Calculated elastic constant C11, minimum direct gap and lattice parameter a for crystals with the cubic perovskite structure

The table lists the elastic constant C11, minimum direct gap and lattice parameter a of 9 crystals with the cubic perovskite structure, calculated with HSE06 in VASP 6.6.1. The mean atomic mass needs no calculation, since it follows from each formula.

| crystal | mean atomic mass (u) | C11 (GPa) | minimum direct gap (eV) | a (Å) |
|---|---|---|---|---|
| CsPbBr3 | 115.96 | 45.71 | 2.311 | 5.9622 |
| LiPbBr3 | 90.77 | 47.28 | 2.230 | 5.9077 |
| SrSnO3 | 50.87 | 318.37 | 3.998 | 4.0589 |
| KTaO3 | 53.61 | 469.94 | 4.160 | 3.9880 |
| TaAgO3 | 67.36 | 467.93 | 3.685 | 3.9580 |
| NaTaO3 | 50.39 | 494.53 | 4.483 | 3.9411 |
| LiTaO3 | 47.18 | 501.39 | 4.580 | 3.9239 |
| SrTiO3 | 36.70 | 355.99 | 3.705 | 3.8979 |
| CaSiO3 | 23.23 | 394.91 | 6.913 | 3.5699 |

No crystal in the table exceeds the elastic constant C11 of LiTaO3, 501.39 GPa, and none falls below that of CsPbBr3, 45.71 GPa. Most crystals with a larger minimum direct gap also have a higher elastic constant C11, with some exceptions. SrSnO3 and TaAgO3 go against this. SrSnO3 has the larger minimum direct gap (3.998 eV against 3.685 eV), yet its elastic constant C11, 318.37 GPa, is lower than that of TaAgO3, 467.93 GPa. CaSiO3 and KTaO3 also run against the trend. The minimum direct gap of CaSiO3 is larger (6.913 eV against 4.160 eV), but the elastic constant C11 of CaSiO3, 394.91 GPa, is lower than the 469.94 GPa found for KTaO3.